# Volume per atom and density of crystals that contain niobium

The following table contains volume per atom and density for 16 crystals that contain niobium. The values were calculated with UPET 0.3.1 at the PET-OMat-S level. The mean atomic mass given in the table is derived from the formula, not from the calculations.

```
crystal	structure	volume per atom (Å³)	density (g/cm³)	mean atomic mass (u)
Zr2HfNbO8	R-3m	11.0	7.341	48.49
NbPdW2Si5	Cm	14.5	9.009	78.60
TaNbW2	C2/m	17.1	15.566	160.38
Ta2Nb2WMoN6	P-6	11.4	11.069	75.96
BaNbCrPbO6	F-43m	13.4	7.281	58.54
Nb2Mo2Se3S3	Pm	18.8	6.266	71.08
NbMoAs2	P-6m2	17.0	8.253	84.67
TaNb2	Fmmm	18.3	11.097	122.25
HfTi2NbN4	P2/m	10.5	8.364	52.89
TiNbMn2O8	Cmmm	11.0	4.758	31.55
NbCr2AlS6	R3	17.9	3.851	41.62
K2TaNbO6	P4mm	13.4	5.565	44.80
TaNbAs4	P2/m	18.5	8.597	95.59
TaNb2W3	C2/m	17.1	14.835	153.05
Nb2W2Mo	Cm	16.8	12.824	129.89
Nb2NiWMo4	P4/mmm	15.9	10.615	101.52
```

- Crystals with a higher mean atomic mass tend to have a higher density as well.
- An exception is formed by TaNbAs4 and Ta2Nb2WMoN6: the mean atomic mass of TaNbAs4 (95.59 u) is higher than that of Ta2Nb2WMoN6 (75.96 u), yet its density (8.597 g/cm³) is lower than that of Ta2Nb2WMoN6 (11.069 g/cm³).
- That TaNbAs4 is less dense than Ta2Nb2WMoN6 in spite of its heavier atoms is due to the space those atoms occupy. The volume per atom is 18.5 Å³, compared with 11.4 Å³ for Ta2Nb2WMoN6, and since density is the mean atomic mass divided by the volume per atom, this is sufficient to make TaNbAs4 the less dense crystal.
- Nb2Mo2Se3S3 and Zr2HfNbO8 also depart from the tendency. Although a higher mean atomic mass is found for Nb2Mo2Se3S3 (71.08 u against 48.49 u), its density is lower, with 6.266 g/cm³ against 7.341 g/cm³ for Zr2HfNbO8.
- Although the atoms of Nb2Mo2Se3S3 are heavier on average than those of Zr2HfNbO8, the density of Nb2Mo2Se3S3 is lower. More room is taken up per atom in Nb2Mo2Se3S3, 18.8 Å³ compared with 11.0 Å³, and density is the mean atomic mass divided by the volume per atom.
- A mean density of 12.320 g/cm³ is found for the 6 crystals that contain tungsten, compared with 7.137 g/cm³ for the remainder.
- Of all entries, the density is highest for TaNbW2 (15.566 g/cm³) and lowest for NbCr2AlS6 (3.851 g/cm³).

Such calculations give no indication of whether every one of these crystals can be made, and some of them exist only on paper.